**Crystals that contain gallium: formation energy and band gap**

For 7 crystals that contain gallium we compute the formation energy and band gap with r2SCAN, using VASP, and collect the results in the table below.

| crystal | formation energy (eV/atom) | band gap (eV) |
|---|---|---|
| GaAlN2 (Pm) | -1.180 | 3.42 |
| Ga2InP3 (Cm) | -0.447 | 1.53 |
| AlGa6P4N3 (R3m) | -0.381 | 0.00 |
| GaIn5N6 (P3m1) | -0.176 | 0.19 |
| GaGe2SbTe5 (Cm) | -0.075 | 0.24 |
| GaAu5P (P4/mmm) | 0.101 | 0.00 |
| YGa6 (Pm-3m) | 0.436 | 0.00 |

As a rule, though not without exception, the crystals with the higher formation energy show the smaller band gap. One exception concerns GaGe2SbTe5 and AlGa6P4N3: GaGe2SbTe5 has the higher formation energy, -0.075 eV/atom compared with -0.381 eV/atom, but its band gap, 0.24 eV, is larger than the 0.00 eV of AlGa6P4N3.